The table covers 7 crystals that contain selenium. Each row gives the longitudinal speed of sound, shear modulus, Debye temperature and effective hole mass as calculated with r2SCAN in VASP.

| crystal | structure | longitudinal speed of sound (km/s) | shear modulus (GPa) | elastic Debye temperature (K) | hole mass (mₑ) |
|---|---|---|---|---|---|
| CaSe | rock salt | 5.168 | 37 | 346.3 | 0.43 |
| Mg2SeS | P3m1 | 5.442 | 19 | 306.6 | 0.84 |
| SrSe | rock salt | 4.355 | 30 | 271.8 | 0.46 |
| AlGa2Cd3As3Se3 | Cm | 4.354 | 29 | 263.6 | 0.17 |
| Mg4TeSe3 | P-43m | 4.488 | 17 | 244.0 | 0.53 |
| Sc2AgAsSe2 | I-4m2 | 3.899 | 8 | 156.5 | 0.96 |
| Ca2InAgSe4 | I-42m | 3.463 | 6 | 132.3 | 3.65 |

The effective hole mass ranges from 0.17 mₑ for AlGa2Cd3As3Se3 up to 3.65 mₑ for Ca2InAgSe4. The shear modulus and the effective hole mass tend to move in opposite directions in this table. The trend breaks for CaSe and AlGa2Cd3As3Se3. Although CaSe has the higher shear modulus of the two (37 GPa and 29 GPa), its effective hole mass is larger, at 0.43 mₑ against 0.17 mₑ.